This table covers 11 crystals that contain aluminium. Its columns give the Fermi velocity and density of states near the Fermi level, computed with LDA using FLEUR MaX-R8.1. The structures were relaxed beforehand. That was done with PBEsol. The mean atomic mass is the exception among the columns. It follows from the formula alone.

```
crystal             mean Fermi velocity (×10⁵ m/s)  DOS within 0.2 eV of the Fermi level (states/eV per atom)  mean atomic mass (u)
Al2PN (R-3m)                                   8.2                                                       0.20                    25
AlCu (P4/nmm)                                  8.8                                                       0.24                    45
ZnAlGa (P4mm)                                 12.3                                                       0.34                    54
AlFeCo2 (Heusler)                              4.8                                                       0.38                    50
LiAl2Ir (Heusler)                              7.8                                                       0.39                    63
AlNiCuAg (F-43m)                               8.6                                                       0.40                    64
AlCuAgRh (F-43m)                               6.9                                                       0.44                    75
TiAl2W (Pmmm)                                  4.2                                                       0.53                    71
MnAl3 (Cu3Au type)                             4.0                                                       0.58                    34
TiAlRu2 (Heusler)                              3.4                                                       0.88                    69
AlCo (P4/nmm)                                  2.1                                                       1.07                    43
```

Put the Fermi velocity next to the density of states near the Fermi level. Where the Fermi velocity is higher, the density of states near the Fermi level is mostly lower. Compare ZnAlGa with Al2PN. The Fermi velocity is 12.3 ×10⁵ m/s for ZnAlGa and 8.2 ×10⁵ m/s for Al2PN. The density of states near the Fermi level is 0.34 states/eV per atom for ZnAlGa and 0.20 states/eV per atom for Al2PN. So here the trend breaks, since the density of states near the Fermi level of ZnAlGa is higher.